We ran PBEsol calculations in VASP for 9 films that contain niobium. The table gives the resulting density of states near the Fermi level, surface energy and work function for each of them.

| crystal | crystal structure | film | DOS within 0.2 eV of the Fermi level (states/eV per atom) | surface energy (J/m²) | work function (eV) |
|---|---|---|---|---|---|
| Nb2AlN3(100) | C2/m | 9.3 Å | 0.35 | 2.88 | 3.6 |
| NbC(001) | rock salt | 4.4 Å | 0.36 | 1.81 | 3.4 |
| TaNbAl6(010) | C2/m | 9.6 Å | 0.44 | 2.18 | 4.4 |
| Nb2WCN2(010) | Amm2 | 7.3 Å | 0.49 | 3.19 | 4.2 |
| Ta2Nb3WC6(100) | C2/m | 4.7 Å | 0.61 | 3.49 | 4.2 |
| Nb2RuWN3(100) | Imm2 | 6.3 Å | 0.67 | 1.82 | 3.8 |
| NbCu(10-10) | NiAs type | 13.8 Å | 0.70 | 1.23 | 4.8 |
| NbAlMo(11-20) | P3m1 | 9.0 Å | 0.88 | 2.35 | 4.5 |
| Nb2CrFe(110) | P4/mmm | 4.3 Å | 1.29 | 2.58 | 4.4 |

On the whole, a higher density of states near the Fermi level tends to come with a larger work function. An exception: Nb2RuWN3(100) has a density of states near the Fermi level of 0.67 states/eV per atom and TaNbAl6(010) one of 0.44 states/eV per atom, so the density of states near the Fermi level of Nb2RuWN3(100) is higher. Even so, the work function of Nb2RuWN3(100) (3.8 eV) is smaller than that of TaNbAl6(010) (4.4 eV). Of all crystals here, Nb2AlN3(100) comes out with the lowest density of states near the Fermi level, 0.35 states/eV per atom. At the other end is Nb2CrFe(110), with 1.29 states/eV per atom.